Computed electron affinity and band gap of selected films that contain aluminium

Calculations with HSEsol in VASP provide the electron affinity and band gap of the 8 films that contain aluminium compiled below. Geometries were taken from a prior relaxation with PBE.

```json
[
  {"crystal": "AlGa2Sb3(100)", "crystal structure": "Imm2", "film": "8.8 Å", "electron affinity (eV)": 3.79, "band gap (eV)": 1.318},
  {"crystal": "AlInSbP(11-20)", "crystal structure": "P3m1", "film": "6.5 Å", "electron affinity (eV)": 4.23, "band gap (eV)": 1.375},
  {"crystal": "Al2InAs3(010)", "crystal structure": "Imm2", "film": "12.4 Å", "electron affinity (eV)": 4.12, "band gap (eV)": 1.497},
  {"crystal": "Al3InSb2P2(010)", "crystal structure": "Cm", "film": "8.4 Å", "electron affinity (eV)": 3.95, "band gap (eV)": 1.709},
  {"crystal": "AlGa2As3(100)", "crystal structure": "I-4m2", "film": "4.1 Å", "electron affinity (eV)": 3.56, "band gap (eV)": 2.318},
  {"crystal": "AlAs(110)", "crystal structure": "zinc blende", "film": "4.1 Å", "electron affinity (eV)": 3.53, "band gap (eV)": 2.626},
  {"crystal": "Al2AsP(11-20)", "crystal structure": "R3m", "film": "4.0 Å", "electron affinity (eV)": 3.55, "band gap (eV)": 2.806},
  {"crystal": "AlN(10-10)", "crystal structure": "wurtzite", "film": "13.6 Å", "electron affinity (eV)": 2.70, "band gap (eV)": 3.866}
]
```

The electron affinity ranges from 2.70 eV for AlN(10-10) to 4.23 eV for AlInSbP(11-20). For the majority of entries, a larger band gap is accompanied by a smaller electron affinity. Al2InAs3(010) and AlGa2Sb3(100) run counter to this trend. The band gap is 1.497 eV for Al2InAs3(010) and 1.318 eV for AlGa2Sb3(100), whereas the electron affinity is 4.12 eV and 3.79 eV, so that the electron affinity of Al2InAs3(010) is larger despite its larger band gap. Separating the 3 crystals that contain indium from the others gives mean electron affinity values of 4.10 eV and 3.43 eV, respectively.